Surface energy and mean nearest-neighbour distance of films with (100) faces

Calculations with EAM in LAMMPS were performed for 11 films with (100) faces, and the resulting surface energy and mean nearest-neighbour distance are collected in the table below.

| crystal | crystal structure | film | surface energy (J/m²) | mean nearest-neighbour distance (Å) |
|---|---|---|---|---|
| AuPd(100) | P4/nmm | 5.7 Å | 1.357 | 2.696 |
| TiCu(100) | P4/nmm | 6.2 Å | 1.689 | 2.595 |
| Co2NiPt3(100) | C2/m | 13.1 Å | 2.322 | 2.573 |
| W4Mo(100) | C2/m | 12.9 Å | 3.096 | 2.698 |
| TiW2(100) | Fmmm | 6.3 Å | 2.457 | 2.709 |
| Ni3Mo(100) | Pmmn | 6.4 Å | 1.602 | 2.398 |
| Ag3Pd(100) | I4/mmm | 6.2 Å | 1.100 | 2.787 |
| TaW(100) | C2/m | 16.0 Å | 2.663 | 2.761 |
| FeNi3(100) | I4/mmm | 3.5 Å | 1.816 | 2.480 |
| TiW(100) | P2_1/m | 10.9 Å | 2.298 | 2.727 |
| TiAg(100) | P4/nmm | 10.2 Å | 1.299 | 2.852 |

In this set of crystals, the mean nearest-neighbour distance shows no clear dependence on the surface energy. In this set, the mean nearest-neighbour distance is largest for TiAg(100) and smallest for Ni3Mo(100), with values of 2.852 Å and 2.398 Å.